## Band gap and surface energy for a set of films that contain arsenic

Calculations with r2SCAN, carried out in the unnamed code, yielded the band gap and surface energy of the 12 films that contain arsenic shown in the table.

| crystal | crystal structure | film | band gap (eV) | surface energy (J/m²) |
|---|---|---|---|---|
| Nb2AsP(010) | Imm2 | 5.1 Å | 0.00 | 2.655 |
| LaAs2(010) | P2_1/c | 10.2 Å | 0.00 | 0.785 |
| FeAs2(100) | Pnnm | 7.9 Å | 0.00 | 2.270 |
| GaNiPdAs(010) | Pmn2_1 | 5.6 Å | 0.00 | 1.250 |
| Ni2SbAs(11-20) | P-6m2 | 5.6 Å | 0.00 | 1.089 |
| RuAs2(010) | Pnnm | 6.2 Å | 0.23 | 1.373 |
| BAs(110) | zinc blende | 20.4 Å | 0.53 | 1.600 |
| ZnAl4As4Se(11-20) | R3m | 6.0 Å | 0.72 | 0.820 |
| Al4SbAsP2(11-20) | R3m | 10.1 Å | 0.73 | 0.753 |
| Ga2BSbAs2(11-20) | P3m1 | 7.8 Å | 0.92 | 0.726 |
| AlInSbAs(11-20) | P3m1 | 13.0 Å | 1.11 | 0.532 |
| Ga2In3As5(11-20) | R3m | 4.2 Å | 1.86 | 0.463 |

A general tendency is observed for the surface energy to fall as the band gap rises. The tendency is not followed by BAs(110) and LaAs2(010). Although the band gap of BAs(110) is larger (0.53 eV against 0.00 eV), its surface energy is higher than that of LaAs2(010) (1.600 J/m² against 0.785 J/m²). With 2.655 J/m², the surface energy of Nb2AsP(010) is the highest in the table. That of Ga2In3As5(11-20), 0.463 J/m², is the lowest.